# Table of mean nearest-neighbour distance, Fermi velocity and density for crystals of space group C2/m

The table below gives the mean nearest-neighbour distance, Fermi velocity and density of 6 crystals of space group C2/m, calculated with PBEsol in VASP. Unlike the other values, the mean atomic mass is fixed by the formula and was not calculated.

```
crystal  mean atomic mass (u)  mean nearest-neighbour distance (Å)  mean Fermi velocity (×10⁵ m/s)  density (g/cm³)
TaAl                      104                                 2.79                             4.0           10.398
Co2NiPt                    93                                 2.48                             3.0           13.141
CoRh                       81                                 2.51                             2.7           11.160
FeNiRu2                    79                                 2.54                             3.5           10.830
CoCu                       61                                 2.41                             3.0            9.365
ZnNiS2                     47                                 2.22                             3.0            4.972
```

Where the mean atomic mass is higher, the mean nearest-neighbour distance is generally larger too. Compare Co2NiPt with FeNiRu2: the mean atomic mass is 93 u for Co2NiPt and 79 u for FeNiRu2, so higher for Co2NiPt, whereas the mean nearest-neighbour distance of Co2NiPt, 2.48 Å, is smaller than that of FeNiRu2, 2.54 Å. The largest mean nearest-neighbour distance in the table belongs to TaAl, at 2.79 Å, and the smallest to ZnNiS2, at 2.22 Å.